### Distance to the site's neighbours and maximum gap near the Fermi level for point defects in crystals that contain indium

Listed here are 10 point defects in crystals that contain indium with their distance to the site's neighbours and maximum gap near the Fermi level. I obtained every value from PBEsol calculations run in VASP 6.6.1.

| crystal | crystal structure | defect | mean distance to neighbours (Å) | max. gap near the Fermi level (eV) |
|---|---|---|---|---|
| Al2InP3 | Cm | Sn-doped, cell of 36 atoms | 2.566 | 1.16 |
| AlInP2 | P-4m2 | Ga-doped, cell of 32 atoms | 2.381 | 1.50 |
| ScIn3N4 | P-43m | As-doped, cell of 32 atoms | 2.518 | 0.53 |
| Ga4In3P7 | Cm | Pb-doped, cell of 28 atoms | 2.670 | 0.54 |
| InAlSb2 | I-42d | Te-doped, cell of 32 atoms | 2.850 | 0.35 |
| InF3 | R-3c | Sn-doped, cell of 32 atoms | 2.074 | 3.52 |
| Ga2In2AsP3 | Pm | 25% Cd | 2.519 | 0.41 |
| Y2Sc2InN5 | R3m | Sn-doped, cell of 40 atoms | 2.266 | 0.41 |
| GaIn3P4 | P-43m | 12.5% Te | 2.807 | 0.40 |
| In2CdO4 | spinel | Sb-doped, cell of 28 atoms | 2.184 | 0.66 |

The maximum gap near the Fermi level ranges from 0.35 eV for Te-doped InAlSb2 to 3.52 eV for Sn-doped InF3. As a rule, a larger distance to the site's neighbours goes with a smaller maximum gap near the Fermi level here, with some exceptions. The tendency does not hold for Sn-doped Al2InP3 and Sn-doped Y2Sc2InN5. Although Sn-doped Al2InP3 has the larger distance to the site's neighbours, 2.566 Å compared with 2.266 Å, its maximum gap near the Fermi level of 1.16 eV is larger than the 0.41 eV of Sn-doped Y2Sc2InN5. I see the same kind of exception when comparing Ga-doped AlInP2 with Sb-doped In2CdO4. The distance to the site's neighbours of Ga-doped AlInP2 is larger, 2.381 Å against 2.184 Å, yet the maximum gap near the Fermi level of Ga-doped AlInP2 is larger, 1.50 eV against 0.66 eV for Sb-doped In2CdO4.